Results for crystals of space group P4/mmm that contain bismuth: densities of states near the Fermi level

Using GPAW 26.7.0 with r2SCAN, we computed the densities of states near the Fermi level of 8 crystals of space group P4/mmm that contain bismuth. The table gives the values. Before these calculations, all structures had already been relaxed with PBEsol. The mean atomic mass was not a result of the calculations. It follows from the formula.

| crystal | DOS within 0.2 eV of the Fermi level (states/eV per atom) | mean atomic mass (u) |
|---|---|---|
| NaBi | 0.33 | 116 |
| Sr2TiBiO6 | 0.09 | 53 |
| GaTlBi2 | 0.49 | 173 |
| LiBi | 0.31 | 108 |
| InTlBi2 | 0.55 | 184 |
| Cs2HgBiCl6 | 0.20 | 89 |
| RbBi | 0.36 | 147 |
| AgBi | 0.37 | 158 |

The density of states near the Fermi level and the mean atomic mass put the crystals in identical order.